### A table of mean nearest-neighbour distance, density of states near the Fermi level and Fermi velocity for crystals of space group P4/mmm

This table brings together 6 crystals of space group P4/mmm and their mean nearest-neighbour distance, density of states near the Fermi level and Fermi velocity. The numbers come from rSCAN calculations run in GPAW.

```json
[
  {"crystal": "Ti2ZnPd", "mean nearest-neighbour distance (Å)": 2.72, "DOS within 0.2 eV of the Fermi level (states/eV per atom)": 1.005, "mean Fermi velocity (×10⁵ m/s)": 2.80},
  {"crystal": "NbRh", "mean nearest-neighbour distance (Å)": 2.79, "DOS within 0.2 eV of the Fermi level (states/eV per atom)": 0.799, "mean Fermi velocity (×10⁵ m/s)": 6.27},
  {"crystal": "TiGa", "mean nearest-neighbour distance (Å)": 2.79, "DOS within 0.2 eV of the Fermi level (states/eV per atom)": 0.630, "mean Fermi velocity (×10⁵ m/s)": 4.63},
  {"crystal": "TiAl", "mean nearest-neighbour distance (Å)": 2.81, "DOS within 0.2 eV of the Fermi level (states/eV per atom)": 0.806, "mean Fermi velocity (×10⁵ m/s)": 4.03},
  {"crystal": "TiIn", "mean nearest-neighbour distance (Å)": 2.97, "DOS within 0.2 eV of the Fermi level (states/eV per atom)": 0.712, "mean Fermi velocity (×10⁵ m/s)": 4.00},
  {"crystal": "PbBi", "mean nearest-neighbour distance (Å)": 3.51, "DOS within 0.2 eV of the Fermi level (states/eV per atom)": 0.494, "mean Fermi velocity (×10⁵ m/s)": 11.67}
]
```

The mean nearest-neighbour distance ranges from 2.72 Å for Ti2ZnPd up to 3.51 Å for PbBi. If you sort the crystals by density of states near the Fermi level, the mean nearest-neighbour distance generally falls as you go, if not at every single step. TiAl goes against this: its density of states near the Fermi level is higher than that of TiGa (0.806 states/eV per atom against 0.630 states/eV per atom), yet its mean nearest-neighbour distance is larger (2.81 Å against 2.79 Å). TiAl 2.81 Å, TiGa 2.79 Å, TiIn 2.97 Å: along this series, where one element moves down its group, the mean nearest-neighbour distance neither rises nor falls all the way.